# Results for crystals of space group P3m1 that contain phosphorus: band gap and lattice parameter a

This table summarises the band gap and lattice parameter a of 15 crystals of space group P3m1 that contain phosphorus. Each value comes from a PBEsol+D3(BJ) calculation run in GPAW 26.7.0.

```
crystal     band gap (eV)   a (Å)
B3SbAsP             0.390  3.3975
Al2GaP2N            0.000  3.5907
Al2BP3              0.745  3.6080
Cu2PI               0.000  3.6845
Ga3SbPN             0.000  3.7384
ZnSiAsP             0.000  3.8043
AlGa2P3             1.436  3.8462
ZnGeAsP             0.000  3.8638
Al5GaAs3P3          1.166  3.9131
Al2InP3             1.096  3.9297
Al4Ga2As5P          1.130  3.9501
GaInP2              0.723  3.9643
ZnPbAsP             0.000  4.0360
GaIn2AsP2           0.172  4.0648
In3SbAsP            0.000  4.2973
```

The largest lattice parameter a in the table belongs to In3SbAsP, at 4.2973 Å, and the smallest to B3SbAsP, at 3.3975 Å. No clear trend links the band gap to the lattice parameter a across this set.